Calculated outward shift of the neighbours, maximum shift of a host atom and maximum gap near the Fermi level of point defects in crystals that contain chlorine

Below are 8 point defects in crystals that contain chlorine with their outward shift of the neighbours, maximum shift of a host atom and maximum gap near the Fermi level. The values come from PBEsol calculations in Quantum ESPRESSO.

| crystal | crystal structure | defect | mean outward shift of neighbours (Å) | max. shift of a host atom (Å) | max. gap near the Fermi level (eV) |
|---|---|---|---|---|---|
| CsKHCl | P4mm | H vacancy, cell of 31 atoms | 0.71 | 0.7 | 1.98 |
| Pb2BrClF2 | P4mm | Pb-on-Br antisite, cell of 24 atoms | 0.00 | 0.6 | 1.70 |
| Mg3H2Cl4 | I4/mmm | Mg vacancy (4-fold site), cell of 35 atoms | 0.43 | 0.4 | 3.76 |
| Cs2SbCl6 | I4_1/amd | Cl vacancy (site 3 of 4), cell of 35 atoms | −0.19 | 0.3 | 2.17 |
| Li3ClO | Pm-3m | O vacancy, cell of 39 atoms | 0.07 | 0.1 | 2.82 |
| BaCl2 | Pnma | Cl vacancy (3-fold site), cell of 23 atoms | 0.02 | 0.1 | 4.01 |
| SrCl2 | fluorite | Cl vacancy, cell of 23 atoms | −0.01 | 0.0 | 3.99 |
| K2BrCl | P4/mmm | Br vacancy, cell of 31 atoms | 0.00 | 0.0 | 3.57 |

Crystals with a larger maximum shift of a host atom mostly have a smaller maximum gap near the Fermi level. The Mg vacancy in Mg3H2Cl4 and the O vacancy in Li3ClO go against this: the Mg vacancy in Mg3H2Cl4 has the larger maximum shift of a host atom (0.4 Å against 0.1 Å), yet its maximum gap near the Fermi level is larger (3.76 eV against 2.82 eV). The tendency also fails for the Cl vacancy in BaCl2 and the Br vacancy in K2BrCl. Although the Cl vacancy in BaCl2 has the larger maximum shift of a host atom of the two (0.1 Å, against 0.0 Å for the Br vacancy in K2BrCl), its maximum gap near the Fermi level is larger: 4.01 eV as opposed to 3.57 eV. The largest maximum gap near the Fermi level belongs to the Cl vacancy in BaCl2 (4.01 eV) and the smallest to the Pb-on-Br antisite in Pb2BrClF2 (1.70 eV).